# Net spin moment per atom and volume per atom of crystals of space group Pmn2_1 that contain phosphorus

I ran PBE calculations in VASP for 15 crystals of space group Pmn2_1 that contain phosphorus. The table gives the resulting net spin moment per atom and volume per atom for each of them.

```
crystal	net moment per atom (μB)	volume per atom (Å³)
CrFeBP	0.45	9.8
MnFeNi2P2	0.53	11.1
CrCoP	0.00	11.2
CrCo2ReP2	0.49	11.6
MnCo2WP2	0.57	11.8
Sc2Fe7P4	0.38	12.5
Ca2Co7P4	0.08	13.1
Ca2CoNi6P4	0.00	13.4
Ca2Ni7P4	0.00	13.5
Mn2CoAuP2	1.23	13.8
Ca2Fe7P4	0.60	13.9
Ca2Fe7AsP3	0.59	14.4
Na7CrP4	0.08	21.7
Rb7CrP4	0.08	35.3
Rb7VAs3P	0.00	36.5
```

Sorting the table by volume per atom does not bring the net spin moment per atom values into any recognizable order. With volume per atom values of 11.1 Å³ and 11.2 Å³, MnFeNi2P2 and CrCoP are hard to tell apart by volume per atom. Their net spin moment per atom separates them clearly, 0.53 μB against 0.00 μB. A mean net spin moment per atom of 0.78 μB holds for the 3 crystals that contain manganese, and one of 0.23 μB for all others.